For 12 crystals of space group Cm, the band gaps were computed with PBEsol using GPAW 26.7.0, and the results are collected in the following table. The column of mean atomic mass is given for reference and follows from the formula alone.

| crystal | band gap (eV) | mean atomic mass (u) |
|---|---|---|
| ZrTaV4 | 0.00 | 79.3 |
| Sb4Te3S3 | 0.00 | 96.6 |
| W2SiGe3 | 0.00 | 102.3 |
| LaY3Pt4Bi4 | 0.00 | 168.5 |
| ZnCd5TeSe5 | 0.37 | 95.8 |
| MgZnCd2O4 | 0.37 | 47.3 |
| ZnPbS2 | 0.95 | 84.2 |
| Mg3Cd3Te5Se | 1.38 | 93.9 |
| Sc2SiSnO7 | 3.90 | 31.7 |
| ScAl7N8 | 3.94 | 21.6 |
| Sc2TiSiO7 | 4.12 | 25.3 |
| AlB3N4 | 4.36 | 14.4 |

Averaged over the 3 crystals that contain scandium, the band gap is 3.99 eV. For the remaining crystals the mean is 0.83 eV. An inverse relation between band gap and mean atomic mass is observed: a larger band gap mostly goes with a lower mean atomic mass. Compare ZnCd5TeSe5 and ZrTaV4: the band gap is larger for ZnCd5TeSe5 (0.37 eV against 0.00 eV), whereas the mean atomic mass of ZnCd5TeSe5 is higher (95.8 u against 79.3 u). This does not follow the tendency. For Mg3Cd3Te5Se and MgZnCd2O4, the tendency is not followed either. Mg3Cd3Te5Se is found to have the larger band gap of the two (1.38 eV and 0.37 eV, respectively), whereas the mean atomic mass calculated for Mg3Cd3Te5Se (93.9 u) is higher than that calculated for MgZnCd2O4 (47.3 u). The band gaps given by PBEsol are typically below the measured values.